For 13 crystals that contain lithium we calculated Poisson's ratio, shear modulus, bulk modulus and formation energy with MACE-MPA-0+D3(BJ), using MACE 0.3.16, and collected the results in the table. Calculations of this kind do not show whether all of these crystals can be made, and some of them exist only on paper.

```
crystal,Poisson's ratio,shear modulus (GPa),bulk modulus (GPa),formation energy (eV/atom)
LiInBi4Sb4Te14 (P2/m),0.2985,18.04,39,-0.252
Li4TaNb3O12 (R3),0.2573,64.73,112,-2.743
NaLiY2S4 (P-1),0.2336,34.69,54,-1.977
LiTaNbAgO6 (R3),0.3005,59.98,130,-2.408
Li2GeS3 (Cmc2_1),0.3251,15.66,40,-1.003
LiAsBr4 (C2/m),0.2423,9.83,16,-1.083
Li2AgI3 (Cmc2_1),0.4141,3.77,21,-1.116
LiBiBr4 (C2/m),0.2688,7.12,13,-1.293
LiInS2 (R-3m),0.2367,42.12,66,-1.037
Li4GaIn3Se8 (R3m),0.3367,13.67,37,-0.827
NaLiY2S4 (P1),0.2332,36.82,57,-1.970
LiGaSe2 (I-42d),0.3002,19.03,41,-0.938
Li2AgCl3 (Immm),0.3155,17.60,42,-1.525
```

The shear modulus and the bulk modulus tend to rise together: a higher shear modulus usually comes with a higher bulk modulus. LiInBi4Sb4Te14 and Li2GeS3 go against this. The shear modulus is 18.04 GPa for LiInBi4Sb4Te14 and 15.66 GPa for Li2GeS3, while the bulk modulus is 39 GPa for LiInBi4Sb4Te14 and 40 GPa for Li2GeS3, so LiInBi4Sb4Te14 has the lower bulk modulus despite its higher shear modulus. For the bulk modulus, the two ends of the table are LiBiBr4 at 13 GPa and LiTaNbAgO6 at 130 GPa.